Below, 8 crystals that contain aluminium with their mean nearest-neighbour distance, density of states near the Fermi level and density, each value calculated at the HSE12s+SOC level in the unnamed plane-wave code.

```
crystal              mean nearest-neighbour distance (Å)  DOS within 0.2 eV of the Fermi level (states/eV per atom)  density (g/cm³)
Zr3Al3NiCu2 (P-62m)                                2.555                                                        0.3             6.10
Ti2AlRu3 (P4/mmm)                                  2.604                                                        0.4             8.55
Zr3Al3Cu2Pt (P-62m)                                2.615                                                        0.4             7.36
Zr3Al3Cu2Pd (P-62m)                                2.613                                                        0.4             6.40
Ta2AlRu3 (P4/mmm)                                  2.660                                                        0.4            13.05
Zr3Al3Cu2Rh (P-62m)                                2.584                                                        0.5             6.40
AlRu3W2 (P4/mmm)                                   2.615                                                        0.7            13.82
AlRu3Mo2 (P4/mmm)                                  2.606                                                        0.7            10.46
```

Crystals with a larger mean nearest-neighbour distance tend to have a higher density as well, though not without exceptions. Zr3Al3Cu2Pt goes against this: its mean nearest-neighbour distance is larger than that of AlRu3Mo2 (2.615 Å against 2.606 Å), yet its density is lower (7.36 g/cm³ against 10.46 g/cm³). Mean nearest-neighbour distance ranges from 2.555 Å for Zr3Al3NiCu2 to 2.660 Å for Ta2AlRu3.